## Crystals that contain germanium compared by Poisson's ratio, bulk modulus, basal-plane product of resistivity and mean free path and basal-plane Drude plasma energy

For 6 crystals that contain germanium we calculated the Poisson's ratio, bulk modulus, basal-plane product of resistivity and mean free path and basal-plane Drude plasma energy with PBEsol, running VASP, and the results are summarised below.

| crystal | structure | Poisson's ratio | bulk modulus (GPa) | basal-plane product of resistivity and mean free path (×10⁻¹⁶ Ω m²) | basal-plane Drude plasma energy (eV) |
|---|---|---|---|---|---|
| WMoSi2Ge2 | P4/mmm | 0.1759 | 205.3 | 53.388 | 2.4 |
| ZrNiGe | P6_3mc | 0.2579 | 156.4 | 43.376 | 2.1 |
| TiMoGe | P3m1 | 0.4258 | 155.8 | 16.421 | 3.1 |
| LaPd2Ge2 | I4/mmm | 0.3376 | 118.6 | 14.922 | 4.4 |
| Sc2GeTe | R-3m | 0.2624 | 73.8 | 37.031 | 2.8 |
| SrMg2InGe | I4mm | 0.2118 | 44.3 | 18.542 | 4.7 |

On the whole, the basal-plane Drude plasma energy is lower where the bulk modulus is higher. One exception is WMoSi2Ge2, whose bulk modulus of 205.3 GPa is higher than the 156.4 GPa of ZrNiGe, whilst its basal-plane Drude plasma energy, 2.4 eV, is higher than 2.1 eV.